## Formation energy, density of states near the Fermi level and mean nearest-neighbour distance of crystals that contain aluminium

The table lists formation energy, density of states near the Fermi level and mean nearest-neighbour distance for 13 crystals that contain aluminium, calculated with SG4 in VASP.

| crystal | structure | formation energy (eV/atom) | DOS within 0.2 eV of the Fermi level (states/eV per atom) | mean nearest-neighbour distance (Å) |
|---|---|---|---|---|
| AlCuSe2 | Pmn2_1 | -0.4815 | 0.02 | 2.3510 |
| Al2InAgTe4 | I-4 | -0.1578 | 0.09 | 2.7165 |
| AlP | P6_3/mmc | -0.2669 | 0.18 | 2.3409 |
| AlInAu6 | P4/mmm | -0.1706 | 0.32 | 2.8445 |
| AlSb | Cmcm | 0.0062 | 0.32 | 2.8019 |
| Al7Ir | Cmmm | -0.2242 | 0.33 | 2.7317 |
| Al7Ag | Cmmm | -0.0033 | 0.33 | 2.8038 |
| Al7Cu | Cmmm | -0.0174 | 0.34 | 2.7497 |
| AlAs | Cmcm | -0.2223 | 0.40 | 2.6132 |
| Sc2AlGa | P4/mmm | -0.5460 | 0.42 | 2.8882 |
| Al7Ru | Cmmm | -0.1693 | 0.47 | 2.7258 |
| AlInPt6 | P4/mmm | -0.5387 | 0.71 | 2.7319 |
| AlInIr6 | P4/mmm | -0.0825 | 1.03 | 2.6990 |

The table gives no clear connection between mean nearest-neighbour distance and density of states near the Fermi level.